Computed formation energy, volume per atom and band gap, crystals that contain lithium

This table collects formation energy, volume per atom and band gap for 7 crystals that contain lithium, all obtained from r2SCAN calculations in the unnamed code.

```
crystal            formation energy (eV/atom)  volume per atom (Å³)  band gap (eV)
Li7Sn2 (Cmmm)                           -0.41                 17.71           0.00
LiSc2Ru (Heusler)                       -0.36                 17.33           0.00
LiRuSn4 (I4/mcm)                        -0.23                 20.71           0.00
LiY6In (P-6m2)                          -0.08                 29.47           0.00
Li3N (ReO3 type)                        -0.44                 14.40           1.18
LiBiO2 (R-3m)                           -1.35                 13.43           1.52
LiI3O8 (P-4)                            -0.59                 14.79           3.58
```

The formation energy and the volume per atom tend to rise together. Where the formation energy is higher, the volume per atom is mostly larger. One exception is LiSc2Ru against Li7Sn2: LiSc2Ru has the higher formation energy (-0.36 eV/atom against -0.41 eV/atom), yet its volume per atom is smaller (17.33 Å³ against 17.71 Å³).